Calculations with PET-MAD-S 1.6 in UPET were carried out for 12 crystals that contain sodium. The table gives the resulting density and volume per atom.

| crystal | structure | density (g/cm³) | volume per atom (Å³) |
|---|---|---|---|
| Na4LiH5 | I4/mmm | 1.37 | 12.631 |
| Na2CuBr3 | P-3m1 | 4.12 | 23.485 |
| NaNbS2 | P6_3/mmc | 4.18 | 17.863 |
| Na2LiSb3S6 | P2/m | 4.05 | 20.853 |
| NaAgBr2 | P3m1 | 4.79 | 25.217 |
| NaLiB2O4 | I-4 | 3.05 | 7.868 |
| NaMgP | P6_3mc | 1.74 | 24.943 |
| Na9Sb2P | Immm | 2.74 | 24.271 |
| KNaAgI3 | Pmm2 | 3.92 | 38.880 |
| NaBH4 | Cmcm | 1.07 | 9.796 |
| Na3VO4 | I-42m | 2.60 | 14.705 |
| NaTaO3 | R3c | 7.08 | 11.816 |

Of the crystals in the table, KNaAgI3 has the largest volume per atom (38.880 Å³) and NaLiB2O4 the smallest (7.868 Å³). Comparing the volume per atom with the density across the table reveals no clear pattern. Dividing the mean atomic mass, in u, by the volume per atom, in Å³, gives the density once the result is multiplied by 1.6605 to obtain g/cm³. For NaAgBr2 and NaMgP the volume per atom is 25.217 Å³ and 24.943 Å³, nearly equal, whereas the density is clearly different, 4.79 g/cm³ and 1.74 g/cm³. Averaged over the 3 crystals that contain oxygen, the volume per atom is 11.463 Å³. For the others the average is 21.993 Å³.